**Crystals that contain arsenic: volume per atom, density of states near the Fermi level and density**

For 12 crystals that contain arsenic, the volume per atom, density of states near the Fermi level and density were calculated with PBEsol, using GPAW, and the results are collected in the table. Unlike the other columns, the mean atomic mass needs no calculation. It is fixed by the chemical formula.

\begin{tabular}{lrrrrr}
\hline
crystal & structure & volume per atom (Å³) & mean atomic mass (u) & DOS within 0.2 eV of the Fermi level (states/eV per atom) & density (g/cm³) \\
\hline
WAs & I4\_1md & 16.0 & 129 & 0.63 & 13.403 \\
In2SbAs & P4/mmm & 25.0 & 107 & 0.58 & 7.066 \\
As3Se2S & P-3m1 & 20.0 & 69 & 0.54 & 5.745 \\
Mo2AsP & Pmn2\_1 & 15.0 & 74 & 0.54 & 8.224 \\
InWAs3 & R-3c & 21.2 & 105 & 0.50 & 8.194 \\
AlInSbAs & R3m & 28.4 & 85 & 0.45 & 4.952 \\
Sn3As2 & Pn-3m & 29.8 & 101 & 0.34 & 5.637 \\
Y2Al3As2 & C2/m & 19.7 & 58 & 0.33 & 4.910 \\
AlGaB2As4 & Pmm2 & 18.4 & 52 & 0.30 & 4.723 \\
ScAs2S4I & P4/mmm & 26.7 & 56 & 0.30 & 3.494 \\
InBAs2 & R3m & 20.3 & 69 & 0.13 & 5.621 \\
BeGeAs2 & R3m & 19.7 & 58 & 0.06 & 4.872 \\
\hline
\end{tabular}

The density of states near the Fermi level and the density move mostly in the same direction: a higher density of states near the Fermi level usually goes with a higher density. Y2Al3As2 and InBAs2 go against this tendency: Y2Al3As2 has the higher density of states near the Fermi level (0.33 states/eV per atom against 0.13 states/eV per atom), yet its density is lower, 4.910 g/cm³ against 5.621 g/cm³. A further exception is ScAs2S4I: its density of states near the Fermi level of 0.30 states/eV per atom is higher than that of BeGeAs2 (0.06 states/eV per atom), yet its density of 3.494 g/cm³ is lower than that of BeGeAs2, which is 4.872 g/cm³. No crystal here exceeds WAs in density of states near the Fermi level, which reaches 0.63 states/eV per atom, and none falls below BeGeAs2, which comes to 0.06 states/eV per atom.